Calculations with rev-vdW-DF2 in VASP 6.6.1 yield the change in volume per atom and distance to the site's neighbours of 10 point defects in crystals that contain tin, which the table collects.

| crystal | crystal structure | defect | change in volume (%) | mean distance to neighbours (Å) |
|---|---|---|---|---|
| Si4Ge3Sn | P3m1 | 6.25% Al | 0.63 | 2.45 |
| Sn2SeS3 | Cm | 8.33% Cl | 1.23 | 2.78 |
| HfSnS4 | P3m1 | 25% As | 1.94 | 2.82 |
| Mg2CdSnO4 | Pm | Ag-doped, cell of 32 atoms | 1.73 | 2.51 |
| Mo3SnS8 | P-6m2 | 16.7% Re | 0.19 | 2.40 |
| SnS2 | CdI2 type | Br-doped, cell of 27 atoms | 2.55 | 2.88 |
| GeSnSe2 | Pmn2_1 | 25% Bi | -0.34 | 2.89 |
| Sn2H2S | C2/m | N-doped, cell of 30 atoms | -3.74 | 2.93 |
| SnSeS | P3m1 | 25% As | -4.51 | 2.73 |
| BaSnO3 | cubic perovskite | 12.5% K | -0.14 | 2.99 |

The largest distance to the site's neighbours in the table belongs to BaSnO3 with 12.5% K, the smallest distance to the site's neighbours to Mo3SnS8 with 16.7% Re. The table shows no clear relation between change in volume per atom and distance to the site's neighbours.